# Calculated density and mean nearest-neighbour distance of crystals of space group Pmm2

The table below lists the density and mean nearest-neighbour distance of 13 crystals of space group Pmm2, calculated with PET-MAD-S 1.6 in UPET 0.3.1. Unlike the other columns, the mean atomic mass follows from the formula alone and was not calculated.

<table>
<tr><th>crystal</th><th>density (g/cm³)</th><th>mean atomic mass (u)</th><th>mean nearest-neighbour distance (Å)</th></tr>
<tr><td>PdPt3Mo2</td><td>16.23</td><td>147</td><td>2.7268</td></tr>
<tr><td>HfTaW2N4</td><td>15.31</td><td>98</td><td>2.1876</td></tr>
<tr><td>TaNb2VN4</td><td>9.51</td><td>59</td><td>2.1790</td></tr>
<tr><td>ZrHf2Al</td><td>9.40</td><td>119</td><td>3.0456</td></tr>
<tr><td>TaNb3Sb4</td><td>9.18</td><td>118</td><td>2.7987</td></tr>
<tr><td>LuZrNbAl</td><td>7.64</td><td>97</td><td>3.0025</td></tr>
<tr><td>Zr3HfO8</td><td>7.13</td><td>48</td><td>2.0663</td></tr>
<tr><td>Ti3Nb3Ga2</td><td>7.01</td><td>70</td><td>2.6153</td></tr>
<tr><td>LuSbPNF2</td><td>6.53</td><td>63</td><td>2.1730</td></tr>
<tr><td>Cu3AsSe4</td><td>5.57</td><td>73</td><td>2.3851</td></tr>
<tr><td>Al3InSb4</td><td>4.82</td><td>85</td><td>2.7278</td></tr>
<tr><td>ZnSiSbP</td><td>4.47</td><td>62</td><td>2.4004</td></tr>
<tr><td>NaLiAg2Cl4</td><td>3.88</td><td>48</td><td>2.7008</td></tr>
</table>

Crystals with a higher mean atomic mass mostly have a larger mean nearest-neighbour distance as well. Compared with NaLiAg2Cl4, HfTaW2N4 has the higher mean atomic mass (98 u against 48 u), but its mean nearest-neighbour distance, 2.1876 Å, is smaller than the 2.7008 Å of NaLiAg2Cl4.

HfTaW2N4 and LuZrNbAl have nearly the same mean atomic mass (98 u and 97 u) but clearly different values of mean nearest-neighbour distance (2.1876 Å and 3.0025 Å). At 3.0456 Å, the mean nearest-neighbour distance of ZrHf2Al is the largest in the table, while Zr3HfO8 has the smallest, 2.0663 Å.